The table lists the volume per atom and band gap on the k-point mesh of 9 crystals of space group P4/mbm, calculated with PBE+U in VASP 6.6.1. Gaps under 0.1 eV are given as zero.

| crystal | volume per atom (Å³) | gap on the k-point mesh (eV) |
|---|---|---|
| Cs2KNiF5 | 22.82 | 3.24 |
| Cs2KCoF5 | 23.13 | 3.17 |
| Cs2RbVF7 | 20.93 | 1.99 |
| Cs2KCrF7 | 20.35 | 0.82 |
| RbK2CrF7 | 17.14 | 0.80 |
| Gd2Au2Pb | 25.25 | 0.00 |
| GdNi9Sn2 | 13.69 | 0.00 |
| Eu2Pd2Sn | 25.07 | 0.00 |
| EuEr2Pt2 | 24.31 | 0.00 |

Knowing the volume per atom of a crystal here says little about its band gap on the k-point mesh. Crystals that contain caesium, 4 in total, average 2.31 eV in band gap on the k-point mesh, compared with 0.16 eV for the remaining ones.